### Defect formation energy and maximum gap near the Fermi level for point defects in crystals that contain arsenic

Calculations with PBEsol in Quantum ESPRESSO gave the defect formation energy and maximum gap near the Fermi level shown here. The set covers 15 point defects in crystals that contain arsenic.

```
crystal     crystal structure                                                                       defect  defect formation energy (eV)  max. gap near the Fermi level (eV)
Li6SbAsO8                  P2                                   Li vacancy (site 4 of 6), cell of 31 atoms                           4.9                                 3.1
Al4AsP3                 I-42m  P-on-As antisite, −0.5% biaxial strain in the (001) plane, cell of 40 atoms                          -0.3                                 1.3
Al6InAs2P5               Imm2                   P-on-As antisite (next to 2 Al and 2 In), cell of 28 atoms                          -0.2                                 1.2
Al2GaAs3                   Cc                                                 Ga vacancy, cell of 35 atoms                           3.7                                 1.2
Ga3AsP2                 I-4m2                          Ga vacancy (next to 2 As and 2 P), cell of 29 atoms                           3.6                                 1.1
AlGa2As2P                  Pm                   As-on-P antisite (next to 3 Al and 1 Ga), cell of 24 atoms                           0.3                                 1.0
AlGa5As4P2                 R3                           Al-on-Ga antisite (next to 4 As), cell of 24 atoms                          -0.2                                 0.9
AlAs                 wurtzite                                            Al interstitial, cell of 37 atoms                           2.8                                 0.8
Ga2AsP                   P3m1                                           Ga-on-P antisite, cell of 36 atoms                           2.2                                 0.6
AlGaInAs3                  Pm                            Al-on-Ga antisite (site 1 of 2), cell of 24 atoms                          -0.3                                 0.5
Al3AsP2                  C222                                            Al interstitial, cell of 25 atoms                           3.2                                 0.5
Mg3AsP                   Pmm2                                                 As vacancy, cell of 29 atoms                           3.1                                 0.4
Mg2AsBr                   R3m                                                 Br vacancy, cell of 27 atoms                           3.8                                 0.3
RbMg4ScAs4               P2/m                                            Sc interstitial, cell of 31 atoms                           0.8                                 0.3
Ga2In2AsP3                R3m                                           P-on-As antisite, cell of 32 atoms                          -0.2                                 0.3
```

The 3 crystals that contain magnesium have a mean maximum gap near the Fermi level of 0.3 eV. The rest average 1.0 eV. Plotted against the maximum gap near the Fermi level, the defect formation energy shows no clear pattern. Neutral defects only. The reference for exchanged atoms is the pure elements.